VASP calculations at the LDA level supplied the defect formation energy and density of states near the Fermi level of the 13 point defects in crystals that contain titanium collected here.

| crystal | crystal structure | defect | defect formation energy (eV) | DOS within 0.4 eV of the Fermi level (states/eV per atom) |
|---|---|---|---|---|
| TiNbAl6 | C2/m | Nb-on-Al antisite (next to 8 Al, 3 Nb and 1 Ti), cell of 24 atoms | 1.717 | 0.4 |
| TiN | rock salt | N interstitial, cell of 55 atoms | 8.565 | 0.4 |
| ZrTiN2 | R-3m | O interstitial, cell of 33 atoms | 0.424 | 0.3 |
| YTi2Ga4 | I4/mmm | H interstitial, cell of 29 atoms | -0.571 | 0.7 |
| Ti4CN3 | Pmmm | Ti vacancy (site 1 of 3), cell of 31 atoms | 5.479 | 0.3 |
| Ti2NbVO8 | Cmm2 | O vacancy (site 2 of 4), cell of 23 atoms | 5.406 | 0.5 |
| Ti4NbIr2Re | R-3m | Ti vacancy (14-fold site), cell of 31 atoms | 1.491 | 0.6 |
| Ti2NbN3 | C2/m | Ti vacancy (site 1 of 2), cell of 23 atoms | 3.685 | 0.4 |
| Ti4ZnSnN2 | P-6m2 | Ti interstitial, cell of 33 atoms | 0.801 | 0.6 |
| TiVO4 | Cmmm | O interstitial, cell of 25 atoms | 0.466 | 0.3 |
| TiNbAlC | P-3m1 | Al interstitial, cell of 33 atoms | 1.791 | 0.4 |
| TiAg | P4/nmm | Ti interstitial, cell of 33 atoms | 3.914 | 0.6 |
| TiPd2PtSi4 | Pm | Si-on-Pt antisite, cell of 32 atoms | 2.429 | 0.4 |

No other crystal in the table reaches the defect formation energy of the N interstitial in TiN, 8.565 eV, and none falls below that of the H interstitial in YTi2Ga4, -0.571 eV. In this table, defect formation energy and density of states near the Fermi level show no clear relation. Similar defect formation energies, 5.479 eV for the Ti vacancy in Ti4CN3 and 5.406 eV for the O vacancy in Ti2NbVO8, go here with clearly different densities of states near the Fermi level, 0.3 states/eV per atom and 0.5 states/eV per atom. The defects are neutral, and their energies refer to atoms exchanged with the pure elements.